For 15 point defects in crystals that contain oxygen, the gap between filled and empty levels and defect formation energy were computed with PBEsol using Quantum ESPRESSO 7.5, and the results are given in the table.

```
crystal,crystal structure,defect,gap between filled and empty levels (eV),defect formation energy (eV)
Sr5CdO6,Pmmm,"Li interstitial, cell of 25 atoms",0.000,0.853
ZrO2,P4_2/nmc,"Zr interstitial, cell of 49 atoms",1.188,13.148
Pb2TeO5,C2/c,"Te-on-Pb antisite, cell of 32 atoms",0.916,2.206
NaLiNb2O6,R3,"O vacancy (3-fold site), cell of 39 atoms",0.084,5.925
NaLiY2O4,P2_1,"O vacancy (site 1 of 4), cell of 31 atoms",1.345,6.517
SiGeO4,I-4,"Ge vacancy, cell of 29 atoms",3.266,9.239
Mg2SiO4,spinel,"H interstitial, cell of 29 atoms",0.000,3.988
BaSnO3,P4/mmm,"O vacancy (site 2 of 2), −3% biaxial strain in the (001) plane, cell of 29 atoms",1.549,4.316
LaYO3,C2/m,"O vacancy (site 1 of 3), cell of 29 atoms",0.374,6.609
LiNbO3,R3c,"O interstitial, cell of 41 atoms",2.730,1.542
ZnO,wurtzite,"Zn interstitial, cell of 37 atoms",0.000,3.413
MgZnO2,R-3m,"Mg-on-Zn antisite, +2.4% biaxial strain in the (0001) plane, cell of 28 atoms",2.549,-2.824
CaSO4,P6_222,"S interstitial, cell of 37 atoms",1.261,2.702
ScTaPb2O6,Amm2,"O vacancy (next to 2 Sc), cell of 29 atoms",0.939,4.843
MgTiO3,R-3,"Ti-on-Mg antisite, cell of 40 atoms",0.000,0.708
```

For the crystals listed, the gap between filled and empty levels varies without any clear dependence on the defect formation energy. Values of the defect formation energy extend from 13.148 eV in the case of the Zr interstitial in ZrO2 to −2.824 eV in the case of the Mg-on-Zn antisite in MgZnO2. All defects considered are neutral. Their energies are given for atoms exchanged with the pure elements.